I calculated the elastic constant C11 and Debye temperature of 10 crystals that contain aluminium with SevenNet-l3i5 in SevenNet, and the results are in the table below.

```
crystal    structure  C11 (GPa)  elastic Debye temperature (K)
AlFe3C         Pm-3m     381.92                            543
Y4AlN5          R-3m     267.44                            517
AlIn3O6           R3     294.15                            484
LuAlIn2O6         R3     288.93                            451
MnAlFe2      Heusler     217.27                            449
AlIn3N4         P3m1     220.74                            421
AlGa2P3        I-4m2     139.94                            411
Al5Ni         I4/mcm     138.07                            398
Ta2AlRu3      P4/mmm     267.83                            214
ScAlSb2       P4/mmm      81.92                            203
```

As a rule, a higher Debye temperature goes with a higher elastic constant C11 in this table, with some exceptions. Compare MnAlFe2 and Ta2AlRu3: the Debye temperature is higher for MnAlFe2 (449 K, against 214 K), but the elastic constant C11 is lower (217.27 GPa, against 267.83 GPa). A further case is Y4AlN5 compared with LuAlIn2O6. Their Debye temperature values are 517 K and 451 K, so the higher Debye temperature belongs to Y4AlN5, while their elastic constant C11 values are 267.44 GPa and 288.93 GPa, which means the elastic constant C11 of Y4AlN5 is lower. Of all the crystals here, AlFe3C has the highest Debye temperature (543 K), while ScAlSb2 has the lowest (203 K).